Calculations with PBE in Quantum ESPRESSO supplied the mean nearest-neighbour distance and band gap shown for the 11 films with (11-20) faces that contain sulfur in this table.

<table>
<tr><th>crystal</th><th>crystal structure</th><th>film</th><th>mean nearest-neighbour distance (Å)</th><th>band gap (eV)</th></tr>
<tr><td>Y4CdAs4S(11-20)</td><td>R3m</td><td>4.5 Å</td><td>2.73</td><td>0.9</td></tr>
<tr><td>Cd5Se2S3(11-20)</td><td>R-3m</td><td>5.9 Å</td><td>2.72</td><td>0.0</td></tr>
<tr><td>ZrTiCS(11-20)</td><td>R3m</td><td>8.4 Å</td><td>2.22</td><td>0.0</td></tr>
<tr><td>Pb5TeS4(11-20)</td><td>R-3m</td><td>6.5 Å</td><td>2.77</td><td>0.0</td></tr>
<tr><td>CdS(11-20)</td><td>NiAs type</td><td>7.6 Å</td><td>2.64</td><td>1.5</td></tr>
<tr><td>LaBiS3(11-20)</td><td>P3m1</td><td>9.2 Å</td><td>2.66</td><td>2.0</td></tr>
<tr><td>SnPb2Se2S(11-20)</td><td>P3m1</td><td>8.6 Å</td><td>2.77</td><td>1.0</td></tr>
<tr><td>SrCaTeS(11-20)</td><td>R3m</td><td>8.8 Å</td><td>2.86</td><td>2.0</td></tr>
<tr><td>ZnCd2SeS2(11-20)</td><td>P3m1</td><td>4.1 Å</td><td>2.40</td><td>2.1</td></tr>
<tr><td>CrAgS2(11-20)</td><td>R3m</td><td>3.5 Å</td><td>2.32</td><td>0.0</td></tr>
<tr><td>InCuSeS(11-20)</td><td>R3m</td><td>4.0 Å</td><td>2.36</td><td>1.4</td></tr>
</table>

Plotted against each other, the band gap and the mean nearest-neighbour distance of these crystals scatter without a clear trend.